# Sheets that contain antimony: minimum direct gap and ionisation energy

Here we look at 10 sheets that contain antimony. Their minimum direct gap and ionisation energy were calculated in VASP 6.6.1 with SCAN, and the table below shows the results. Before these calculations, all structures were relaxed with a different method, PBE+D3(BJ).

```
crystal              form  minimum direct gap (eV)  ionisation energy (eV)
Bi2Sb2Te3S3  single layer                    1.219                     5.6
BiSbTe2Se        2 layers                    0.547                     5.0
BiSbTeSe2        3 layers                    0.549                     5.4
BiSbTe3      single layer                    1.009                     5.2
Sb4Te3Se3        2 layers                    0.372                     5.0
Sb2S3        single layer                    1.518                     6.3
AgSbBr4          3 layers                    1.583                     6.3
Sb6Te8S          2 layers                    0.495                     4.8
SbBr3            2 layers                    2.608                     6.9
Sb2Se3           2 layers                    1.032                     5.1
```

- If you plot the minimum direct gap against the ionisation energy, most points follow a rising trend, so a higher ionisation energy usually means a larger minimum direct gap.
- You can see an exception in BiSbTeSe2 and Sb2Se3: BiSbTeSe2 has the higher ionisation energy of the two, 5.4 eV compared with 5.1 eV, and still its minimum direct gap (0.549 eV) is smaller than that of Sb2Se3 (1.032 eV).
- As for the ionisation energy, the two ends of the range are marked by SbBr3 with 6.9 eV and by Sb6Te8S with 4.8 eV.